### Computed maximum atomic spin moment, density and volume per atom of crystals that contain phosphorus

The values below were calculated, not measured. They cover maximum atomic spin moment, density and volume per atom for 12 crystals that contain phosphorus and were obtained with PBEsol in VASP 6.6.1.

| crystal | structure | max. spin moment of an atom (μB) | density (g/cm³) | volume per atom (Å³) |
|---|---|---|---|---|
| LiFePO4 | Fdd2 | 3.57 | 3.66 | 10.2 |
| FeNiP | P-62m | 1.28 | 7.63 | 10.6 |
| Ta2Co12P7 | P-6 | 0.50 | 9.31 | 10.9 |
| MnNiP | P-62m | 2.26 | 7.31 | 10.9 |
| Mn3Fe3SbP2 | P-6 | 2.75 | 7.77 | 12.3 |
| Mn4Cu4As3P | Amm2 | 2.70 | 7.87 | 12.8 |
| CaCo2P2 | I4/mmm | 0.52 | 5.37 | 13.6 |
| NdPO4 | P6_222 | 2.82 | 4.36 | 15.2 |
| CrP4H12ICl2 | C2/m | 2.65 | 1.80 | 17.7 |
| BaCo2AsP | I4mm | 0.26 | 6.63 | 18.1 |
| SrMnP2 | P4/nmm | 2.04 | 4.55 | 18.7 |
| DyP | rock salt | 4.78 | 7.40 | 21.7 |

The data gave no sign of a clear link between maximum atomic spin moment and density.